## Summary of computed band gap, ionisation energy and electron affinity for films that contain indium

The following table contains the calculated band gap, ionisation energy and electron affinity for 15 films that contain indium. All values were obtained with PBE in SIESTA. Before the properties were calculated, each structure had been relaxed at the PBEsol level.

| crystal | crystal structure | film | band gap (eV) | ionisation energy (eV) | electron affinity (eV) |
|---|---|---|---|---|---|
| GaInO3(10-10) | P6_3/mmc | 8.6 Å | 1.21 | 6.04 | 4.8 |
| Al3In2P5(100) | Imm2 | 6.0 Å | 0.59 | 5.36 | 4.8 |
| GaIn2P3(100) | I-4m2 | 6.1 Å | 0.41 | 5.08 | 4.7 |
| GaInS2(100) | Pmn2_1 | 7.6 Å | 1.07 | 5.57 | 4.5 |
| AlIn2Sb2As(11-20) | P3m1 | 6.6 Å | 0.33 | 4.74 | 4.4 |
| GaIn4Sb3As2(11-20) | R3m | 6.7 Å | 0.28 | 4.60 | 4.3 |
| InAuSe2(11-20) | R3m | 8.6 Å | 1.11 | 5.29 | 4.2 |
| GaInN2(010) | Pmc2_1 | 5.8 Å | 1.05 | 5.01 | 4.0 |
| InP(110) | zinc blende | 12.5 Å | 1.28 | 5.05 | 3.8 |
| ScInN2(11-20) | R-3m | 8.1 Å | 0.00 | 3.72 | 3.7 |
| GaInSb2(11-20) | P3m1 | 8.9 Å | 1.03 | 4.63 | 3.6 |
| AlIn4As3P2(100) | C2 | 9.4 Å | 0.98 | 4.29 | 3.3 |
| SrIn2P2(11-20) | P6_3/mmc | 4.1 Å | 0.63 | 3.33 | 2.7 |
| Sc2InN3(010) | Immm | 6.8 Å | 1.16 | 3.82 | 2.7 |
| Y2Sc2InN5(110) | I4mm | 4.7 Å | 0.67 | 2.91 | 2.2 |

In most cases, a larger electron affinity was accompanied by a higher ionisation energy. Compared with InP(110), GaIn4Sb3As2(11-20) had a larger electron affinity (4.3 eV against 3.8 eV) but a lower ionisation energy (4.60 eV against 5.05 eV), contrary to the trend.

An additional deviation was observed between AlIn2Sb2As(11-20) and InAuSe2(11-20). Compared with InAuSe2(11-20), AlIn2Sb2As(11-20) showed a larger electron affinity (4.4 eV against 4.2 eV), while its ionisation energy was lower (4.74 eV against 5.29 eV). The mean ionisation energy was 3.48 eV among the 3 crystals that contain scandium and 4.92 eV among those that did not.